Point defects in crystals that contain oxygen: maximum atomic spin moment and change in volume per atom

The table collects PBEsol results from VASP for the maximum atomic spin moment and change in volume per atom of 15 point defects in crystals that contain oxygen.

```
crystal	crystal structure	defect	max. spin moment of an atom (μB)	change in volume (%)
WO3	P4/nmm	25% Fe	1.833	-4.08
TiVO4	P-42_1m	Sb-doped, cell of 24 atoms	1.303	3.15
VO2	P4_2/mnm	12.5% Bi	1.026	7.02
Sc2AlInO6	R3	Ti-doped, cell of 40 atoms	0.743	-0.46
Mg3GaInO6	R3m	N-doped, cell of 33 atoms	0.488	0.90
ScNbPb2O6	Amm2	16.7% N	0.476	1.53
ScAl3O6	R3	Zr-doped, cell of 40 atoms	0.469	0.86
Ba2SrTi3O9	Amm2	5.56% N	0.468	0.96
KLaTi2O6	P4/mmm	N-doped, cell of 40 atoms	0.390	0.56
Mg4ZnO5	C2/m	As-doped, cell of 30 atoms	0.322	8.47
MgSe2O5	Pbcn	In-doped, cell of 32 atoms	0.225	4.15
Li2TiSiO5	P4/nmm	Bi-doped, cell of 36 atoms	0.192	4.48
Na6BrClO2	Fm-3m	S-doped, cell of 40 atoms	0.130	-0.21
ScAlGaInO6	R3	Mg-doped, cell of 40 atoms	0.078	-0.96
TiO2	I4_1/amd	In-doped, +2.4% biaxial strain in the (001) plane, cell of 24 atoms	0.066	3.78
```

Knowing the change in volume per atom of a crystal here says little about its maximum atomic spin moment. Averaged over the 3 crystals that contain magnesium, the change in volume per atom is 4.51 %, compared with 1.39 % for the rest. The change in volume per atom ranges from -4.08 % for WO3 with 25% Fe to 8.47 % for As-doped Mg4ZnO5.